In this exercise we work with 7 crystals that contain scandium, whose minimum optical phonon frequency and maximum zone-centre phonon frequency without LO shift were computed at the PET-MAD-S 1.6 level in UPET 0.3.1. Only the mean atomic mass was obtained without calculation, simply from the formula.

| crystal | structure | min. optical phonon at Γ (cm⁻¹) | mean atomic mass (u) | max. phonon at Γ, no LO shift (cm⁻¹) |
|---|---|---|---|---|
| Sc5BN6 | P3m1 | −325 | 26.6 | 1205 |
| K3ScCl4F2 | I4/mmm | −43 | 34.2 | 487 |
| Sc2AlGaAs4 | P4/mmm | −40 | 60.8 | 248 |
| ScZn2Te3F | P-6m2 | 42 | 82.5 | 282 |
| ScBSe3 | I-4m2 | 42 | 58.5 | 590 |
| ScZnAlO4 | R3m | 97 | 28.8 | 793 |
| ScRuB | P-62m | 113 | 52.3 | 507 |

If the rows are compared pairwise, the one with the higher mean atomic mass usually has the lower maximum zone-centre phonon frequency without LO shift. Compare ScBSe3 with K3ScCl4F2. With 58.5 u against 34.2 u, ScBSe3 has the higher mean atomic mass, and still its maximum zone-centre phonon frequency without LO shift is higher: 590 cm⁻¹ against 487 cm⁻¹. In the table, a negative frequency stands for an imaginary one. An imaginary frequency means that the structure is not stable in this form.